**Calculated maximum zone-centre phonon frequency without LO shift, minimum optical phonon frequency and formation energy for crystals that contain phosphorus**

The 9 crystals that contain phosphorus in the table below are compared by their maximum zone-centre phonon frequency without LO shift, minimum optical phonon frequency and formation energy. Every entry is a calculated value, obtained with MACE-MPA-0 as implemented in MACE 0.3.16.

```
crystal    structure  max. phonon at Γ, no LO shift (cm⁻¹)  min. optical phonon at Γ (cm⁻¹)  formation energy (eV/atom)
CaCoNiP2       I-4m2                                   306                            130.6                       -0.83
LuYBiP           R3m                                   254                             88.0                       -1.18
GaBSbP          P3m1                                   432                             82.9                        0.00
BaCd2SbP        P3m1                                   198                             58.5                       -0.54
Al5InPN5        P3m1                                   790                             56.3                       -0.96
Al8SbP7          R3m                                   453                             41.1                       -0.55
Y2Pt2SbP         R3m                                   218                             35.2                       -1.09
Ba2PbP2        P-4m2                                   199                             33.1                       -0.60
HfSi4GeP8        I-4                                   438                            -63.0                       -0.10
```

Of all the entries, GaBSbP shows the highest formation energy and LuYBiP the lowest: 0.00 eV/atom against -1.18 eV/atom. In this table, the minimum optical phonon frequency and the formation energy show no clear relation to each other. The phonon frequencies in the table follow the usual convention, in which an imaginary frequency is written as a negative number. Any such value signals that the structure cannot remain stable in this form.